**Volume per atom and density of crystals of three elements**

Calculated with MACE-MPA-0 in MACE 0.3.16, the volume per atom and density of 12 crystals of three elements are summarized in the following table. The mean atomic mass is not a calculated quantity but follows directly from the chemical formula.

| crystal | structure | mean atomic mass (u) | volume per atom (Å³) | density (g/cm³) |
|---|---|---|---|---|
| In3Sb2N | P3m1 | 100.3 | 28.69 | 5.8 |
| GaInSe3 | P6_3/mmc | 84.3 | 25.59 | 5.5 |
| TiCrC | P3m1 | 37.3 | 11.20 | 5.5 |
| YTaN2 | P6_3/mmc | 74.5 | 12.00 | 10.3 |
| LaFe4As12 | Im-3 | 74.2 | 17.01 | 7.2 |
| Ca2Cr2O5 | P4/mmm | 29.3 | 12.42 | 3.9 |
| Fe4SiGe3 | R3 | 58.7 | 12.23 | 8.0 |
| LiNiO2 | I4_1/amd | 24.4 | 8.85 | 4.6 |
| Al2GaN3 | I4/mmm | 27.6 | 8.85 | 5.2 |
| Ti5VO10 | Amm2 | 28.1 | 11.91 | 3.9 |
| HfWO5 | I4mm | 63.2 | 19.97 | 5.3 |
| Sr2In2O5 | Ima2 | 53.9 | 16.16 | 5.5 |

Crystals with a larger volume per atom tend to have a higher mean atomic mass as well. Exceptions do occur. Sr2In2O5 has a larger volume per atom than YTaN2 (16.16 Å³ against 12.00 Å³), yet its mean atomic mass is lower (53.9 u against 74.5 u).

For YTaN2 and Ti5VO10, the volume per atom is nearly identical (12.00 Å³, 11.91 Å³), while the mean atomic mass differs clearly (74.5 u, 28.1 u). The 3 crystals that contain indium have a mean volume per atom of 23.48 Å³, compared with 12.72 Å³ for the rest.